# Point defects in crystals that contain oxygen: gap between filled and empty levels and maximum atomic spin moment

The table listed the gap between filled and empty levels and maximum atomic spin moment of 6 point defects in crystals that contain oxygen, calculated with PBEsol+D3(BJ) in VASP. Structural relaxation had been carried out earlier with a different method, PBE.

```
crystal,crystal structure,defect,gap between filled and empty levels (eV),max. spin moment of an atom (μB)
SiO2,P4_12_12,"Si vacancy, cell of 23 atoms",0.720,0.8
GeSnO4,Cmmm,"Ge vacancy, cell of 23 atoms",0.000,0.5
Mg2ZnO3,P-3m1,"N-doped, cell of 24 atoms",0.000,0.4
NaAlO2,R-3m,"H interstitial, cell of 53 atoms",1.473,0.3
Si3GeO8,P2/m,"Bi-doped, cell of 48 atoms",0.121,0.2
Ge2N2O,Cmc2_1,16.7% H,0.000,0.2
```

The 3 crystals that contain germanium had a mean gap between filled and empty levels of 0.040 eV, the others a mean of 0.731 eV. Sorting the crystals by gap between filled and empty levels left their values of maximum atomic spin moment without any clear pattern.